## Calculated density and elastic constant C13 of crystals of space group I-4m2

For 9 crystals of space group I-4m2, the density and elastic constant C13 below were calculated with PBEsol using VASP. Mean atomic mass is derived from composition and is not a calculated result.

| crystal | density (g/cm³) | mean atomic mass (u) | C13 (GPa) |
|---|---|---|---|
| WMoC | 13.3 | 97 | 175.54 |
| In2BAs2P | 5.3 | 70 | 56.75 |
| Ga3In2As4P | 5.3 | 77 | 49.04 |
| Hg3Se2S | 7.9 | 132 | 48.79 |
| Ga2InSb2P | 5.3 | 88 | 41.23 |
| AlIn2Sb2P | 5.0 | 89 | 40.77 |
| KMnAuS2 | 5.5 | 71 | 20.51 |
| KLiMnS2 | 2.6 | 33 | 14.60 |
| KLiCdTe2 | 4.6 | 83 | 10.90 |

Where the elastic constant C13 is higher, the density is mostly higher as well. In2BAs2P and Hg3Se2S run against the tendency. In2BAs2P has the higher elastic constant C13, 56.75 GPa against 48.79 GPa, yet the lower density, 5.3 g/cm³ against 7.9 g/cm³. Likewise, the elastic constant C13 of Ga3In2As4P is higher than that of KMnAuS2 (49.04 GPa against 20.51 GPa), while its density is lower (5.3 g/cm³ against 5.5 g/cm³).